Each row of the table is one of 6 crystals of three elements. The columns give the effective electron mass and band gap from TASK calculations. GPAW was used for all of them. Before these calculations, all structures had been relaxed with PBEsol.

```
crystal     structure  electron mass (mₑ)  band gap (eV)
Sr2ZnN2        I4/mmm                0.61            1.8
Si4GePb          Imm2                0.32            0.4
NaInSe2          R-3m                0.42            2.3
ZrCoAs   half-Heusler                2.01            1.5
K3TeF           Pm-3m                0.48            5.2
TiNiSi   half-Heusler                0.91            1.0
```

The largest band gap in the table is that of K3TeF. The smallest is that of Si4GePb. In this table, knowing the band gap of a crystal tells us little about its effective electron mass.